Table of maximum atomic spin moment, distance to the site's neighbours and change in volume per atom for point defects in crystals that contain indium

The table below lists the maximum atomic spin moment, distance to the site's neighbours and change in volume per atom of 9 point defects in crystals that contain indium, all calculated with r2SCAN in the unnamed plane-wave code.

```
crystal,crystal structure,defect,max. spin moment of an atom (μB),mean distance to neighbours (Å),change in volume (%)
In,I4/mmm,12.5% Gd,7.21,3.32,-1.7
GaInAg2Te4,I-4,"Ti-doped, cell of 40 atoms",0.87,2.69,0.5
MgIn2S4,spinel,"Na-doped, cell of 28 atoms",0.12,2.61,1.8
Mg2InPN4,Pmn2_1,"Hg-doped, cell of 64 atoms",0.35,2.32,0.5
Al2InN3,Cm,"C-doped, cell of 36 atoms",0.34,2.02,0.8
AlGaIn2O6,P-6m2,"Zn-doped, cell of 40 atoms",0.16,1.99,1.1
ScAlIn2O6,P-6m2,"N-doped, cell of 30 atoms",0.65,1.98,0.6
In2Ge2O7,C2/m,"B-doped, cell of 33 atoms",0.40,1.49,-3.4
InBO3,R-3c,"N-doped, cell of 40 atoms",0.45,1.45,0.6
```

The change in volume per atom and the maximum atomic spin moment mostly move in opposite directions here, with a larger change in volume per atom usually meaning a smaller maximum atomic spin moment. The tendency does not hold for Ti-doped GaInAg2Te4 and B-doped In2Ge2O7. Although Ti-doped GaInAg2Te4 has a larger change in volume per atom (0.5 % against -3.4 %), its maximum atomic spin moment (0.87 μB) is larger than that of B-doped In2Ge2O7 (0.40 μB).